Below you will find minimum direct gaps of 9 crystals that contain hafnium. The numbers come from r2SCAN+rVV10 calculations run in VASP. Before these calculations, the structures were relaxed with a different method, PBE. Mean atomic mass is listed for reference only. It comes from the formula, not from the calculations.

```
crystal     structure  mean atomic mass (u)  minimum direct gap (eV)
Hf2Ti3O10        R-3m                  44.0                     1.95
BaSrZrHfO6      F-43m                  59.1                     3.93
HfSnPb2O6         R3m                  80.8                     3.41
ZrHfTi2O8         P-1                  41.1                     2.47
SrHfCO            R3m                  73.5                     1.21
HfSnPb2O6        P4mm                  80.8                     2.92
HfMnO3            R-3                  56.3                     3.43
Zr3HfO8         P-42m                  48.3                     4.75
HfSnO4           Cmmm                  60.2                     2.71
```

Knowing the mean atomic mass of a crystal here tells you little about its minimum direct gap. The minimum direct gap is largest for Zr3HfO8, at 4.75 eV, and smallest for SrHfCO, at 1.21 eV.